The following 6 crystals of space group P4mm are shown with effective electron mass and band gap. The calculations used TASK and were run in GPAW 26.7.0. The crystal structures used here were relaxed beforehand with r2SCAN. The mean atomic mass is not a calculated result. It follows from the formula.

| crystal | electron mass (mₑ) | band gap (eV) | mean atomic mass (u) |
|---|---|---|---|
| Sc2AlInN4 | 0.339 | 0.93 | 35.97 |
| Na2Mg2SbP | 0.459 | 2.37 | 41.22 |
| YSc2InN4 | 0.348 | 1.25 | 43.71 |
| K2Mg2SbP | 0.459 | 2.82 | 46.59 |
| Rb2Mg2SbP | 0.412 | 2.79 | 62.05 |
| Cs2Mg2SbP | 0.403 | 2.48 | 77.86 |

Crystals with a larger band gap mostly have a larger effective electron mass too. One exception is Rb2Mg2SbP against Na2Mg2SbP. Rb2Mg2SbP has the larger band gap (2.79 eV against 2.37 eV), but its effective electron mass is smaller: 0.412 mₑ against 0.459 mₑ.